Band gaps for crystals that contain selenium

We calculated the band gaps of 8 crystals that contain selenium. The method was LAK, and the program was VASP 6.6.1. The results are in the table. Before these calculations, the structures were relaxed with PBEsol. No calculation was needed for the mean atomic mass. The formula fixed it.

| crystal | band gap (eV) | mean atomic mass (u) |
|---|---|---|
| Ge2SeS (Cm) | 0.4 | 64 |
| CsK3Se6 (Cm) | 1.2 | 72 |
| CsLaTi2Se6 (P-6m2) | 0.0 | 84 |
| Ti2FeTe3Se (Cm) | 0.0 | 88 |
| MgZnHg2Se4 (I-42m) | 1.1 | 101 |
| Cd2Hg6SeS7 (Cm) | 0.3 | 108 |
| Pb2SeS (P4mm) | 0.8 | 131 |
| TlBiTeSe (C2/m) | 0.7 | 155 |

Knowing the mean atomic mass did not help to predict the band gap here. The two were not clearly related.